## Computed change in volume per atom and distance to the site's neighbours for point defects in crystals that contain tungsten

The table that follows gathers 18 point defects in crystals that contain tungsten together with their change in volume per atom and distance to the site's neighbours. The values are not measured but calculated, with MACE-MPA-0 as implemented in MACE.

| crystal | crystal structure | defect | change in volume (%) | mean distance to neighbours (Å) |
|---|---|---|---|---|
| CaWO4 | I4_1/a | Sc-doped, cell of 48 atoms | -2.93 | 2.29 |
| TiWN | P3m1 | Mn-doped, cell of 27 atoms | -0.75 | 2.02 |
| W | bcc | Cr-doped, cell of 32 atoms | -0.68 | 2.72 |
| HfW2 | cubic Laves | V-doped, cell of 24 atoms | -0.64 | 2.66 |
| NbW4 | R-3m | 25% Ta | -0.01 | 2.78 |
| PtRhW6 | P4/mmm | Ga-doped, cell of 32 atoms | 0.01 | 2.81 |
| WP2 | Cmc2_1 | S-doped, cell of 36 atoms | 0.08 | 2.11 |
| TiAl6W | P4/mmm | Mo-doped, cell of 32 atoms | 0.26 | 2.77 |
| ZrHfW4 | F-43m | Ta-doped, cell of 24 atoms | 0.27 | 2.73 |
| W3Mo2 | Fmmm | 4.76% Nb | 0.39 | 2.76 |
| Rh3W | P6_3/mmc | Ag-doped, cell of 24 atoms | 0.66 | 2.76 |
| WO3 | P-42_1m | 4.17% N | 0.79 | 1.78 |
| HfWO5 | Pmm2 | 10% N | 1.39 | 1.99 |
| WGe2 | I4/mmm | Sn-doped, cell of 27 atoms | 1.47 | 2.81 |
| WSiGe | Amm2 | 12.5% Sn | 1.55 | 2.75 |
| VWC2 | Pmm2 | 25% B | 1.84 | 2.16 |
| WMo3N4 | P-3m1 | 8.33% Bi | 3.82 | 2.40 |
| WMo7N8 | Pmm2 | 12.5% P | 5.72 | 2.35 |

The mean distance to the site's neighbours is 2.02 Å for the 3 crystals that contain oxygen and 2.57 Å for all the others. The distance to the site's neighbours gives little indication of the change in volume per atom here. The two do not appear to be related in any clear way.